Given: the shear modulus, Debye temperature and volume per atom of 8 crystals that contain tellurium, as calculated with PET-OMAD-S in UPET. The formula alone fixes the mean atomic mass, so it is not a result of the calculations.

| crystal | structure | shear modulus (GPa) | mean atomic mass (u) | elastic Debye temperature (K) | volume per atom (Å³) |
|---|---|---|---|---|---|
| Sr4Te3S | Pm-3m | 23.64 | 96 | 230 | 33.8 |
| LuTlTe2 | R-3m | 17.01 | 159 | 150 | 31.8 |
| Cd2HgTeS2 | P3m1 | 13.61 | 103 | 165 | 27.8 |
| KTeCN | Pbcm | 6.47 | 48 | 161 | 25.2 |
| FeTe2 | Pnnm | 66.20 | 104 | 339 | 20.6 |
| Mg5TeSe2S2 | Cm | 41.37 | 47 | 396 | 20.2 |
| Be2TeSe | P-4m2 | 42.48 | 56 | 365 | 19.4 |
| Bi4TeSeO4 | Cmmm | 29.52 | 111 | 219 | 19.1 |

At 66.20 GPa, the shear modulus of FeTe2 is the highest. At 6.47 GPa, that of KTeCN is the lowest. Crystals with a higher Debye temperature mostly have a higher shear modulus. Mg5TeSe2S2 breaks this tendency: its Debye temperature is higher than that of FeTe2 (396 K against 339 K), yet its shear modulus is lower (41.37 GPa against 66.20 GPa).